# Table of crystals of three elements with density and effective hole mass

The following table holds density and effective hole mass of 9 crystals of three elements, as computed with PBE in GPAW 26.7.0.

| crystal | density (g/cm³) | hole mass (mₑ) |
|---|---|---|
| LaScO3 (P-3m1) | 5.51 | 3.64 |
| BaTiO3 (R3m) | 5.75 | 1.58 |
| LuTaO4 (P-4m2) | 10.12 | 1.47 |
| RbGeI3 (P2_1/m) | 3.86 | 1.00 |
| SiTeO4 (Cmmm) | 5.41 | 0.52 |
| Na3Li3P2 (P3m1) | 1.62 | 0.48 |
| GaAlN2 (P-4m2) | 4.53 | 0.48 |
| Al4AsP3 (P-4m2) | 2.65 | 0.32 |
| AlInAs2 (P-4m2) | 4.61 | 0.09 |

- We see a general tendency for a larger effective hole mass to go with a higher density.
- Na3Li3P2 and AlInAs2 do not fit the tendency. With the larger effective hole mass (0.48 mₑ against 0.09 mₑ), Na3Li3P2 still has the lower density (1.62 g/cm³ against 4.61 g/cm³).
- Likewise, the comparison of LaScO3 with LuTaO4 runs against the tendency. LaScO3 has the larger effective hole mass, 3.64 mₑ compared with 1.47 mₑ, but its density of 5.51 g/cm³ is lower than the 10.12 g/cm³ we compute for LuTaO4.
- Among these crystals, 4 contain oxygen. Their density averages 6.70 g/cm³, while the rest average 3.45 g/cm³.
- Among these crystals, LuTaO4 shows the highest density (10.12 g/cm³), while Na3Li3P2 shows the lowest (1.62 g/cm³).

PBE usually overestimates volumes slightly compared with measurement. The densities are therefore slightly too low.